Using SevenNet at the SevenNet-l3i5 level, we have calculated the density, formation energy and volume per atom of 11 crystals of space group Fd-3m, and the table below sets them side by side.

```
crystal,density (g/cm³),formation energy (eV/atom),volume per atom (Å³)
NaTl,6.66,-0.13,28.3
SnS2,4.15,-0.37,24.4
SnTe2,5.84,-0.08,35.5
NaGe,3.52,-0.02,22.6
Y2Hf2O7,7.37,-3.56,13.2
SnSe2,5.38,-0.34,28.5
AuPb4,10.23,0.20,33.3
Lu2Zr2O7,7.48,-3.40,13.0
Cd2Os2O7,8.69,-1.03,12.5
Sc2Zr2O7,4.66,-3.17,12.4
GeO2,2.72,-1.50,21.3
```

The formation energy ranges from -3.56 eV/atom for Y2Hf2O7 up to 0.20 eV/atom for AuPb4. On the whole, crystals with a higher formation energy also tend to have a larger volume per atom, although the trend is not without exceptions.

The tendency does not hold for NaGe and SnSe2. With a higher formation energy (-0.02 eV/atom against -0.34 eV/atom), NaGe still has a smaller volume per atom (22.6 Å³ against 28.5 Å³). The crystals Cd2Os2O7 and Y2Hf2O7 also go against the tendency. With -1.03 eV/atom against -3.56 eV/atom, Cd2Os2O7 has the higher formation energy of the two, but its volume per atom (12.5 Å³) is smaller than the 13.2 Å³ of Y2Hf2O7. The 5 crystals that contain oxygen have a mean formation energy of -2.53 eV/atom, while the remaining ones average -0.12 eV/atom.